The maximum zone-centre phonon frequency without LO shift, volume per atom and Young's modulus of crystals of space group P-4m2

For 10 crystals of space group P-4m2, the maximum zone-centre phonon frequency without LO shift, volume per atom and Young's modulus were calculated with PBE+D3(BJ) using VASP 6.6.1, and the results are given in the following table.

| crystal | max. phonon at Γ, no LO shift (cm⁻¹) | volume per atom (Å³) | Young's modulus (GPa) |
|---|---|---|---|
| HgICl | 210 | 33.97 | 7.18 |
| MgHgI4 | 299 | 39.82 | 14.24 |
| CdHgI4 | 160 | 40.26 | 14.65 |
| ZnHgI4 | 195 | 37.79 | 16.71 |
| MgCl2 | 365 | 26.16 | 18.01 |
| SiPbS4 | 559 | 23.32 | 40.05 |
| SiGeS4 | 615 | 21.17 | 49.29 |
| Al2BiAs | 343 | 27.11 | 75.22 |
| GaAlSb2 | 329 | 29.01 | 75.53 |
| Al2SbAs | 360 | 25.85 | 86.05 |

Crystals with a larger volume per atom tended to have a lower maximum zone-centre phonon frequency without LO shift. One exception was MgHgI4, whose volume per atom of 39.82 Å³ was larger than the 33.97 Å³ of HgICl, while its maximum zone-centre phonon frequency without LO shift, 299 cm⁻¹, was higher than that of HgICl, 210 cm⁻¹. Of the crystals in the table, SiGeS4 had the highest maximum zone-centre phonon frequency without LO shift, at 615 cm⁻¹, and CdHgI4 the lowest, at 160 cm⁻¹.